Substitution energy, distance to the site's neighbours and change in volume per atom across a set of point defects in crystals that contain zirconium

This section looks at 11 point defects in crystals that contain zirconium. For each of them, the substitution energy, distance to the site's neighbours and change in volume per atom were calculated with PBE+D3(BJ), using VASP 6.6.1.

```
crystal	crystal structure	defect	substitution energy (eV)	mean distance to neighbours (Å)	change in volume (%)
Zr2SeS3	P3m1	As-doped, cell of 24 atoms	2.2	2.6342	1.1
ZrMoS4	P-6m2	V-doped, cell of 24 atoms	1.2	2.3745	-3.3
ZrHfS4	P-3m1	As-doped, +1.5% biaxial strain in the (0001) plane, cell of 24 atoms	2.8	2.6877	-0.8
ZrTe2	CdI2 type	Br-doped, −0.75% biaxial strain in the (0001) plane, cell of 27 atoms	-0.9	2.8019	0.2
ZrSnTe2S2	P3m1	La-doped, cell of 24 atoms	-0.5	2.7257	0.7
ZrNCl	R-3m	O-doped, cell of 24 atoms	1.0	2.3981	-0.9
ZrHfSe2S2	P3m1	Cl-doped, cell of 24 atoms	0.0	2.6700	-0.1
ZrHf2Se6	P-3m1	Ta-doped, cell of 36 atoms	1.8	2.6151	-1.5
ZrHfTi2Se8	P2/m	As-doped, cell of 24 atoms	1.7	2.6730	-1.4
ZrHfTiSe6	P3m1	Sb-doped, cell of 36 atoms	4.1	2.7341	1.4
ZrTeSe	P-3m1	N-doped, cell of 24 atoms	0.4	2.0707	-1.6
```

Knowing the substitution energy of a crystal here does not say much about its change in volume per atom. For the crystals that contain tellurium, 3 in total, the mean substitution energy is −0.3 eV. For the rest it is 1.8 eV.